## Electron affinity and band gap across films that contain zinc

This entry collects electron affinity and band gap of 13 films that contain zinc. We calculated everything with PBEsol, using Quantum ESPRESSO.

| crystal | crystal structure | film | electron affinity (eV) | band gap (eV) |
|---|---|---|---|---|
| CaZnF4(010) | Cmmm | 7.1 Å | 3.273 | 4.81 |
| TiZnO3(0001) | R-3 | 13.8 Å | 3.319 | 3.12 |
| MgZnSe2(11-20) | P3m1 | 6.1 Å | 3.478 | 2.49 |
| Zn5SeS4(010) | Cm | 7.7 Å | 3.636 | 2.34 |
| Zn5TeSeS3(100) | Imm2 | 7.9 Å | 3.670 | 1.50 |
| ZnHg2Te2S(010) | Imm2 | 4.4 Å | 3.754 | 1.00 |
| ZnTe(11-20) | P6_422 | 7.8 Å | 3.815 | 0.58 |
| MgZn3O4(11-20) | P3m1 | 4.9 Å | 3.954 | 1.91 |
| MgZn2O3(100) | C2 | 14.5 Å | 3.999 | 1.60 |
| Zn2Cd2TeSe3(010) | Cm | 10.5 Å | 4.074 | 1.40 |
| ZnSiN2(11-20) | P3m1 | 7.6 Å | 4.129 | 1.12 |
| ScZn2Te3H(11-20) | P-6m2 | 9.7 Å | 4.343 | 0.49 |
| ZnSiP2(11-20) | R3m | 7.5 Å | 4.819 | 0.52 |

Of all crystals in the table, ZnSiP2(11-20) has the largest electron affinity (4.819 eV) and CaZnF4(010) the smallest electron affinity (3.273 eV). There is a general tendency for a larger band gap to come with a smaller electron affinity. Not every pair follows it. For MgZn2O3(100) the band gap is 1.60 eV and for ZnHg2Te2S(010) it is 1.00 eV, but the electron affinity of MgZn2O3(100) (3.999 eV) is larger than that of ZnHg2Te2S(010) (3.754 eV).